For 15 point defects in crystals that contain oxygen, the maximum gap near the Fermi level and distance to the site's neighbours given here were calculated with PBEsol, using the unnamed code.

```
crystal	crystal structure	defect	max. gap near the Fermi level (eV)	mean distance to neighbours (Å)
ZnO	rock salt	6.25% Y	0.84	2.237
LuVO4	I4_1/a	12.5% Se	1.15	2.267
TiSi3O8	P2/m	Er-doped, cell of 48 atoms	1.25	2.091
Ta2O5	Cmmm	5% Se	1.52	2.661
MoBi6O12	R-3	Se-doped, cell of 38 atoms	1.74	2.728
SrHfTiPbO6	I-4	V-doped, cell of 40 atoms	1.82	1.930
BiVO4	I4_1/a	In-doped, cell of 24 atoms	1.90	2.331
In2Si2O7	C2/m	25% Nb	2.31	1.867
LiTaO3	R3c	Ag-doped, cell of 70 atoms	2.63	2.008
MgSnO3	R-3	Ta-doped, cell of 40 atoms	2.74	2.014
Ca2SnO4	Pbam	Ge-doped, cell of 56 atoms	2.83	1.974
K2Ge2Pb2O7	P-3	Cs-doped, cell of 39 atoms	3.03	3.038
TiZnO3	R-3	12.5% Cd	3.07	2.246
ZrO2	Pca2_1	6.25% Nb	3.19	2.113
ZrGeO4	P4/nbm	In-doped, cell of 24 atoms	3.48	2.045
```

In this table, the maximum gap near the Fermi level and the distance to the site's neighbours show no clear relation to each other. A similar maximum gap near the Fermi level does not mean a similar distance to the site's neighbours here: Cs-doped K2Ge2Pb2O7 and TiZnO3 with 12.5% Cd have maximum gaps near the Fermi level of 3.03 eV and 3.07 eV, but distances to the site's neighbours of 3.038 Å and 2.246 Å. The distance to the site's neighbours ranges from 1.867 Å for In2Si2O7 with 25% Nb to 3.038 Å for Cs-doped K2Ge2Pb2O7.